### Calculated densities of states near the Fermi level of crystals of space group P6/mmm that contain boron

Calculations with PBE in SIESTA were carried out for 6 crystals of space group P6/mmm that contain boron, and the resulting densities of states near the Fermi level are tabulated below. Prior to these calculations, each crystal structure was relaxed with PBEsol. It should be kept in mind that the mean atomic mass depends only on the formula and is not a computed result.

| crystal | DOS within 0.2 eV of the Fermi level (states/eV per atom) | mean atomic mass (u) |
|---|---|---|
| MgB2 | 0.233 | 15 |
| AlB2 | 0.124 | 16 |
| ScB2 | 0.302 | 22 |
| TiB2 | 0.124 | 23 |
| ZrB2 | 0.098 | 38 |
| HfB2 | 0.092 | 67 |

At one end of the range lies ScB2, whose density of states near the Fermi level of 0.302 states/eV per atom is the highest in the table. At the other end lies HfB2, with 0.092 states/eV per atom. As a rule, though not without exceptions, the mean atomic mass is lower for those crystals whose density of states near the Fermi level is higher. Exceptions do occur. For ScB2, a density of states near the Fermi level of 0.302 states/eV per atom is found together with a mean atomic mass of 22 u, and for MgB2, a density of states near the Fermi level of 0.233 states/eV per atom together with a mean atomic mass of 15 u. Thus ScB2 has the higher density of states near the Fermi level, but its mean atomic mass is higher. If one element is taken down its group as in TiB2 0.124 states/eV per atom, ZrB2 0.098 states/eV per atom, HfB2 0.092 states/eV per atom, each step is accompanied by a fall in density of states near the Fermi level.